**Crystals of space group R3m that contain nitrogen: density and lattice parameter a**

Listed are 10 crystals of space group R3m that contain nitrogen together with their density and lattice parameter a. The values were calculated in SIESTA with PW91. While the other quantities are calculated, the mean atomic mass is fixed by the chemical formula.

| crystal | density (g/cm³) | a (Å) | mean atomic mass (u) |
|---|---|---|---|
| In5Sb4N | 5.459 | 4.510 | 107.51 |
| Al2PN | 2.650 | 3.500 | 24.74 |
| Ga3In2N5 | 6.188 | 3.372 | 50.88 |
| B2SbN | 5.224 | 3.278 | 39.35 |
| Zr2Hf3C2N3 | 10.569 | 3.267 | 78.40 |
| InBN2 | 5.850 | 3.104 | 38.41 |
| B2AsN | 4.569 | 3.045 | 27.64 |
| Ti4AlCN4 | 4.945 | 3.009 | 28.65 |
| Ti4VCN4 | 5.403 | 3.000 | 31.04 |
| B2PN | 3.070 | 2.929 | 16.65 |

For most pairs of crystals in the table, the one with the higher mean atomic mass also has the higher density. The tendency does not hold for In5Sb4N and Ga3In2N5. With a mean atomic mass of 107.51 u, In5Sb4N exceeds Ga3In2N5 (50.88 u) in this respect, but its density of 5.459 g/cm³ is lower than that of Ga3In2N5, which is 6.188 g/cm³. A larger volume per atom, 32.7 Å³ against 13.7 Å³, makes In5Sb4N less dense than Ga3In2N5, although the atoms of In5Sb4N are heavier on average. For the subset of 3 crystals that contain carbon, the average density amounts to 6.972 g/cm³, whereas the other crystals give an average of 4.716 g/cm³.